Using SIESTA at the AM05 level, we obtained the minimum direct gaps of 12 crystals of four elements, as listed below. The crystal structures used here had previously been relaxed with PBE. The column of mean atomic masses follows from the composition alone and required no calculation.

| crystal | structure | mean atomic mass (u) | minimum direct gap (eV) |
|---|---|---|---|
| MgPbSeS | Pmm2 | 86 | 0.49 |
| Ca2TaBiO6 | I4/m | 57 | 2.54 |
| Sr2ZrHfO6 | P4/mbm | 54 | 3.75 |
| La2LuAl3O9 | Cmmm | 45 | 3.53 |
| AlGaInN3 | P3m1 | 42 | 0.87 |
| Ca2ScTaO6 | I4/m | 40 | 3.54 |
| Al3B2As3P2 | R3m | 39 | 0.77 |
| BaCaTi2O6 | Amm2 | 37 | 2.55 |
| Mg2ZnGeO4 | P4mm | 31 | 1.73 |
| NbSbH2O6 | R-3 | 31 | 2.48 |
| CaSnB2O6 | R-3 | 28 | 3.94 |
| Li16Nb2N8O | R-3 | 16 | 3.49 |

At 3.94 eV, the minimum direct gap of CaSnB2O6 is the largest in the table. That of MgPbSeS, 0.49 eV, is the smallest. For these crystals, knowing the minimum direct gap gives little indication of the mean atomic mass. For La2LuAl3O9 and Li16Nb2N8O, the minimum direct gap is nearly identical (3.53 eV, 3.49 eV), while the mean atomic mass differs clearly (45 u, 16 u).